Density and minimum direct gap of crystals that contain oxygen

I calculated the density and minimum direct gap of 10 crystals that contain oxygen with PBEsol, using VASP, and collected the results in the following table.

| crystal | density (g/cm³) | minimum direct gap (eV) |
|---|---|---|
| KSbO3 (Pnma) | 5.49 | 0.156 |
| BaHfCl2O2 (P4mm) | 6.19 | 1.996 |
| TiGe3O8 (P2/m) | 5.63 | 1.303 |
| NaH2ClO (Cmcm) | 1.85 | 5.133 |
| BaGe3SnO9 (P-6c2) | 4.78 | 3.039 |
| Si3GeO8 (R3m) | 2.19 | 4.763 |
| CeTeO (half-Heusler) | 6.47 | 0.814 |
| HfPbSO2 (P4/mmm) | 8.76 | 1.375 |
| MgSc4ZnO8 (F-43m) | 3.98 | 3.537 |
| LiGaAs2O7 (C2) | 4.47 | 2.833 |

NaH2ClO came out with the largest minimum direct gap, 5.133 eV, and KSbO3 with the smallest minimum direct gap, 0.156 eV. Crystals with a larger minimum direct gap tended to have a lower density. HfPbSO2 and KSbO3 went against this. With 1.375 eV, HfPbSO2 had a larger minimum direct gap than KSbO3, which had 0.156 eV. Even so, the density of HfPbSO2, 8.76 g/cm³, was higher than that of KSbO3, 5.49 g/cm³.